### Calculated minimum optical phonon frequency, band gap and maximum zone-centre phonon frequency without LO shift of crystals of space group P3m1

The minimum optical phonon frequency, band gap and maximum zone-centre phonon frequency without LO shift of 9 crystals of space group P3m1 were computed with PBEsol in VASP 6.6.1. The table collects the results. The mean atomic mass is not a calculated result. It follows from the formula.

```json
[
  {"crystal": "GeC5", "mean atomic mass (u)": 22, "min. optical phonon at Γ (cm⁻¹)": 225.6, "band gap (eV)": 0.804, "max. phonon at Γ, no LO shift (cm⁻¹)": 1237.9},
  {"crystal": "RbLiS2", "mean atomic mass (u)": 39, "min. optical phonon at Γ (cm⁻¹)": -127.3, "band gap (eV)": 1.377, "max. phonon at Γ, no LO shift (cm⁻¹)": 472.2},
  {"crystal": "MgZnAsF", "mean atomic mass (u)": 46, "min. optical phonon at Γ (cm⁻¹)": -118.8, "band gap (eV)": 0.473, "max. phonon at Γ, no LO shift (cm⁻¹)": 400.7},
  {"crystal": "Cr2SeS", "mean atomic mass (u)": 54, "min. optical phonon at Γ (cm⁻¹)": 31.2, "band gap (eV)": 0.000, "max. phonon at Γ, no LO shift (cm⁻¹)": 309.0},
  {"crystal": "CoCu2Ag", "mean atomic mass (u)": 73, "min. optical phonon at Γ (cm⁻¹)": 65.8, "band gap (eV)": 0.000, "max. phonon at Γ, no LO shift (cm⁻¹)": 259.5},
  {"crystal": "Zr2HfPb3O9", "mean atomic mass (u)": 75, "min. optical phonon at Γ (cm⁻¹)": 29.3, "band gap (eV)": 2.982, "max. phonon at Γ, no LO shift (cm⁻¹)": 783.2},
  {"crystal": "GaIn2SbP2", "mean atomic mass (u)": 81, "min. optical phonon at Γ (cm⁻¹)": 42.9, "band gap (eV)": 0.000, "max. phonon at Γ, no LO shift (cm⁻¹)": 341.9},
  {"crystal": "HfMoSi", "mean atomic mass (u)": 101, "min. optical phonon at Γ (cm⁻¹)": 127.8, "band gap (eV)": 0.000, "max. phonon at Γ, no LO shift (cm⁻¹)": 427.6},
  {"crystal": "ZnBeHgTe3", "mean atomic mass (u)": 110, "min. optical phonon at Γ (cm⁻¹)": 25.2, "band gap (eV)": 0.502, "max. phonon at Γ, no LO shift (cm⁻¹)": 460.3}
]
```

Where the maximum zone-centre phonon frequency without LO shift is higher, the band gap is usually larger too. GeC5 and RbLiS2 go against this tendency. The maximum zone-centre phonon frequency without LO shift of GeC5 is higher (1237.9 cm⁻¹ against 472.2 cm⁻¹), yet its band gap is smaller (0.804 eV against 1.377 eV). We report imaginary phonon frequencies as negative values. Their presence indicates that the structure does not remain stable in this form.